# Maximum shift of a host atom, defect formation energy and outward shift of the neighbours across oxygen vacancies

For 8 oxygen vacancies, the table gives the maximum shift of a host atom, defect formation energy and outward shift of the neighbours as calculated with PBEsol in VASP.

| crystal | crystal structure | defect | max. shift of a host atom (Å) | defect formation energy (eV) | mean outward shift of neighbours (Å) |
|---|---|---|---|---|---|
| AgReO4 | I4_1/a | O vacancy, cell of 23 atoms | 1.450 | 3.417 | −0.04 |
| SnO2 | P3_221 | O vacancy, cell of 26 atoms | 0.386 | 0.082 | −0.26 |
| MgZn5O6 | P3m1 | O vacancy (site 4 of 6), cell of 35 atoms | 0.311 | 3.815 | −0.23 |
| MnIn2FeO6 | P-6m2 | O vacancy (next to 3 Fe), cell of 29 atoms | 0.280 | 2.832 | 0.28 |
| ZrHf2TiO8 | I-42m | O vacancy (4-fold site), cell of 23 atoms | 0.230 | 5.700 | −0.15 |
| NbAlPb2O6 | P4/mmm | O vacancy (next to 1 Al and 1 Nb), cell of 29 atoms | 0.125 | 5.201 | 0.09 |
| NaCoO2 | R-3m | O vacancy, cell of 27 atoms | 0.057 | 3.635 | −0.04 |
| Mg2ZnO3 | C2/m | O vacancy (next to 6 Mg), −1% biaxial strain in the (11-20) plane, cell of 23 atoms | 0.015 | 6.847 | 0.01 |

The highest defect formation energy belongs to the O vacancy in Mg2ZnO3, with 6.847 eV. At the other end, the defect formation energy of the O vacancy in SnO2 is lowest, with 0.082 eV. The maximum shift of a host atom and the defect formation energy run in opposite directions, with a larger maximum shift of a host atom generally going with a lower defect formation energy. The tendency does not hold for the O vacancy in ZrHf2TiO8 and the O vacancy in NaCoO2. With a maximum shift of a host atom of 0.230 Å, the O vacancy in ZrHf2TiO8 exceeds the O vacancy in NaCoO2 (0.057 Å) in this respect, but its defect formation energy of 5.700 eV is higher than that of the O vacancy in NaCoO2, which is 3.635 eV.

The defect energies describe neutral defects, with atoms exchanged with the pure elements.